Computed bulk modulus, mean nearest-neighbour distance, Young's modulus and formation energy of crystals of space group Cm

Here are bulk modulus, mean nearest-neighbour distance, Young's modulus and formation energy for 13 crystals of space group Cm. The calculations used MACE-MPA-0 and were carried out in MACE.

| crystal | bulk modulus (GPa) | mean nearest-neighbour distance (Å) | Young's modulus (GPa) | formation energy (eV/atom) |
|---|---|---|---|---|
| TiCrCN | 229.3 | 2.02 | 329.38 | -0.7754 |
| Ta3Nb2VAsP5 | 200.7 | 2.47 | 299.09 | -0.8334 |
| Sc3AlGaInN6 | 196.4 | 2.17 | 282.12 | -1.0907 |
| Hf7TaC5 | 190.8 | 2.24 | 253.16 | -0.7903 |
| Y2ScInN4 | 154.9 | 2.32 | 246.33 | -1.2616 |
| Ta3Nb4VC8 | 305.2 | 2.22 | 219.89 | -0.2110 |
| Si5Ge6Sn | 69.2 | 2.43 | 91.43 | 0.0523 |
| AlGa7As7P | 71.6 | 2.46 | 88.94 | -0.3769 |
| Si4Sn5C3 | 71.7 | 2.08 | 65.95 | 0.4031 |
| Al2GaIn3Sb4As2 | 48.3 | 2.63 | 59.02 | -0.1885 |
| Zn3CdHg2S6 | 57.0 | 2.41 | 57.57 | -0.5270 |
| Na2Pt4Se3S3 | 33.2 | 2.50 | 28.36 | -0.5934 |
| NaLi2C3N3O3 | 26.1 | 1.46 | 18.32 | -1.1011 |

The Young's modulus ranges from 18.32 GPa for NaLi2C3N3O3 to 329.38 GPa for TiCrCN. Where the bulk modulus is higher, the Young's modulus is usually higher too. Compare Ta3Nb4VC8 with Sc3AlGaInN6. The bulk modulus of Ta3Nb4VC8, 305.2 GPa, is higher than the 196.4 GPa of Sc3AlGaInN6. The Young's modulus of Ta3Nb4VC8, 219.89 GPa, is lower than the 282.12 GPa of Sc3AlGaInN6. This goes against the tendency. Si4Sn5C3 and Si5Ge6Sn likewise break the pattern. The bulk modulus is higher for Si4Sn5C3 (71.7 GPa) than for Si5Ge6Sn (69.2 GPa). The Young's modulus of Si4Sn5C3 (65.95 GPa) is still lower than that of Si5Ge6Sn (91.43 GPa). The 3 crystals that contain tantalum have a mean Young's modulus of 257.38 GPa. The others have a mean of 126.74 GPa.